**Crystals that contain selenium, calculated minimum direct gaps**

For 8 crystals that contain selenium we calculated the minimum direct gaps with PBEsol in Elk. The values are set out in the following table. The geometries used here are those obtained from an earlier relaxation with PBE. The mean atomic mass is derived from the formula, not from the calculations.

| crystal | structure | mean atomic mass (u) | minimum direct gap (eV) |
|---|---|---|---|
| Cd2SeS | P3m1 | 83.96 | 0.6 |
| ZnSe | wurtzite | 72.18 | 1.1 |
| MgSe | wurtzite | 51.64 | 2.4 |
| CaSe | rock salt | 59.52 | 2.9 |
| Cd2SeS | P-4m2 | 83.96 | 0.6 |
| GeSe | R3m | 75.80 | 0.5 |
| Pb3Se2S | Immm | 135.27 | 0.3 |
| Zn2TeSe | P3m1 | 84.33 | 0.3 |

A higher mean atomic mass tends to go with a smaller minimum direct gap, although not in every case. Cd2SeS (P3m1) and GeSe are an exception: the mean atomic mass of Cd2SeS (P3m1) is higher (83.96 u against 75.80 u), but its minimum direct gap of 0.6 eV is larger than that of GeSe (0.5 eV). Averaged over the 3 crystals that contain sulfur, the minimum direct gap is 0.5 eV. For the others the mean is 1.4 eV.